# A table of maximum atomic spin moments for crystals of space group Cmmm

Using VASP with r2SCAN, I calculated the maximum atomic spin moments of 9 crystals of space group Cmmm, and these are the values. Before these calculations, the structures were relaxed with PBEsol. The mean atomic mass is taken from the formula and is not an output of the calculations.

\begin{tabular}{lrr}
\hline
crystal & max. spin moment of an atom (μB) & mean atomic mass (u) \\
\hline
MnFe2Ni9 & 3.607 & 58 \\
VGaSe4 & 1.288 & 73 \\
LaGdRu4Si4 & 6.825 & 81 \\
Ni3Pt & 0.869 & 93 \\
TaMnGa2 & 3.320 & 94 \\
CoPb3S4 & 2.390 & 101 \\
EuAg4Au & 6.571 & 130 \\
YNi2Pt3 & 0.612 & 132 \\
MnCo2Pt5 & 3.888 & 144 \\
\hline
\end{tabular}

Across these crystals, the mean atomic mass shows no clear dependence on the maximum atomic spin moment. Averaged over the 3 crystals that contain nickel, the maximum atomic spin moment is 1.696 μB, against 4.047 μB for the rest.